### Computed minimum direct gap and elastic constant C13 across crystals that contain arsenic

The table lists the minimum direct gap and elastic constant C13 of 11 crystals that contain arsenic, calculated with PBEsol in VASP.

| crystal | minimum direct gap (eV) | C13 (GPa) |
|---|---|---|
| KAsF6 (R-3m) | 4.979 | 8.8 |
| NaLi5As2 (P3m1) | 1.212 | 11.7 |
| Mg4AsBr5 (P-62m) | 1.907 | 12.0 |
| LiAsSe2 (R3m) | 1.200 | 20.8 |
| Sr2Mg3As2O2 (I4/mmm) | 1.287 | 28.0 |
| Al3Sb2As (P3m1) | 0.387 | 31.9 |
| Al2AsP (R3m) | 2.123 | 42.2 |
| In5AsP4 (I-4) | 0.371 | 50.9 |
| AlGa3As2P2 (P-4m2) | 1.150 | 55.7 |
| CuAsS2 (P3m1) | 0.832 | 63.6 |
| B3SbAs2 (I-4m2) | 0.798 | 69.4 |

KAsF6 has the largest minimum direct gap, 4.979 eV, while In5AsP4 has the smallest, 0.371 eV. Where the minimum direct gap is larger, the elastic constant C13 is usually lower. Al2AsP and NaLi5As2 run against this tendency: Al2AsP has the larger minimum direct gap (2.123 eV against 1.212 eV), yet its elastic constant C13 is higher, 42.2 GPa against 11.7 GPa.